# Crystals that contain bromine, calculated effective electron mass and band gap

For 9 crystals that contain bromine, the effective electron mass and band gap given below were calculated with r2SCAN, using VASP. Values of the mean atomic mass were not calculated but follow from the composition stated in the formula.

\begin{tabular}{lrrr}
\hline
crystal & electron mass (mₑ) & mean atomic mass (u) & band gap (eV) \\
\hline
Ca2Br3Cl (Pm) & 0.782 & 59 & 5.134 \\
Cs2RbAsBr6 (Fm-3m) & 0.525 & 91 & 3.178 \\
Cs4Pb4I9Br3 (Pm) & 0.719 & 137 & 2.824 \\
ZnCd2Br4F2 (P4/mmm) & 0.288 & 72 & 2.038 \\
Ca6Sb3Br2Cl (P31m) & 0.352 & 67 & 1.853 \\
Cs2AgBiI5Br (I4mm) & 0.230 & 130 & 1.162 \\
Rb2AgSbBr6 (Fm-3m) & 0.278 & 88 & 1.068 \\
Li2AgSbBr6 (Fm-3m) & 0.277 & 72 & 1.010 \\
CsSnBrCl2 (P4/mmm) & 0.130 & 80 & 0.704 \\
\hline
\end{tabular}

The effective electron mass ranges from 0.130 mₑ for CsSnBrCl2 to 0.782 mₑ for Ca2Br3Cl. The table shows a tendency for the effective electron mass to rise with the band gap.

Although Cs2RbAsBr6 has a larger band gap than Cs4Pb4I9Br3 (3.178 eV and 2.824 eV), its effective electron mass of 0.525 mₑ is smaller than the 0.719 mₑ of Cs4Pb4I9Br3. For the 3 crystals that contain silver, the effective electron mass averages 0.262 mₑ. The remaining crystals average 0.466 mₑ.